# Mean nearest-neighbour distance and density computed for crystals of space group Amm2

We calculated the mean nearest-neighbour distance and density of 9 crystals of space group Amm2 with r2SCAN, using the unnamed plane-wave code. The results are listed below. Unlike the other columns, the mean atomic mass is fixed by the formula alone.

```
crystal     mean nearest-neighbour distance (Å)  density (g/cm³)  mean atomic mass (u)
SiPN3                                      1.66             3.11                 20.22
MgV2O6                                     1.75             2.77                 24.69
Sr2ZrTiO6                                  2.07             5.12                 41.03
ZrHf3O8                                    2.06             9.37                 62.89
Y3BiSe2O4                                  2.43             6.50                 69.76
Ti3Ag5                                     2.84             8.27                 85.37
SiGe4SnPb2                                 2.56             6.27                106.46
Ge4SnPb3                                   2.70             6.87                128.85
ScZrAgHg5                                  2.98            12.44                155.88
```

ScZrAgHg5 has the highest density in the table, 12.44 g/cm³, and MgV2O6 has the lowest density, 2.77 g/cm³. Compared pair by pair, the crystal whose density is higher usually has the higher mean atomic mass too. ZrHf3O8 and SiGe4SnPb2 run counter to this tendency. The density of ZrHf3O8 (9.37 g/cm³) exceeds that of SiGe4SnPb2 (6.27 g/cm³), whereas the mean atomic mass of ZrHf3O8 (62.89 u) is lower than that of SiGe4SnPb2 (106.46 u). The volume per atom is 28.175 Å³ for SiGe4SnPb2 and 11.145 Å³ for ZrHf3O8. This difference more than makes up for the heavier atoms of SiGe4SnPb2, which is why SiGe4SnPb2 has the lower density.